**Computed minimum direct gap, electron affinity and ionisation energy of films that contain tin**

I computed minimum direct gap, electron affinity and ionisation energy for 8 films that contain tin with RPBE, using SIESTA. The results are in the table. The structures were relaxed beforehand with PBEsol.

| crystal | crystal structure | film | minimum direct gap (eV) | electron affinity (eV) | ionisation energy (eV) |
|---|---|---|---|---|---|
| Si3Sn(11-20) | R3m | 4.0 Å, H-capped | 2.15 | 2.8 | 5.0 |
| HfSnO4(010) | P2_1/m | 5.2 Å | 2.04 | 3.8 | 5.7 |
| Cs2SnBr6(111) | Fm-3m | 18.7 Å | 1.56 | 4.5 | 6.0 |
| Si2Ge3Sn(100) | I-4m2 | 8.1 Å, H-capped | 1.01 | 3.3 | 4.3 |
| HfSnS4(100) | P2_1 | 18.6 Å | 0.65 | 5.7 | 6.3 |
| ZnSnN2(11-20) | P3m1 | 5.1 Å | 0.36 | 4.7 | 5.0 |
| GeSn(0001) | R-3m | 14.1 Å, H-capped | 0.21 | 4.2 | 4.4 |
| GeSn2N4(010) | P2_1/m | 8.3 Å | 0.16 | 5.2 | 5.4 |

Where the electron affinity is larger, the minimum direct gap is mostly smaller. Compare HfSnS4(100) and GeSn(0001). The electron affinity of HfSnS4(100) is larger (5.7 eV against 4.2 eV), but its minimum direct gap, 0.65 eV, is larger than that of GeSn(0001), 0.21 eV. The minimum direct gap ranges from 0.16 eV for GeSn2N4(010) to 2.15 eV for Si3Sn(11-20).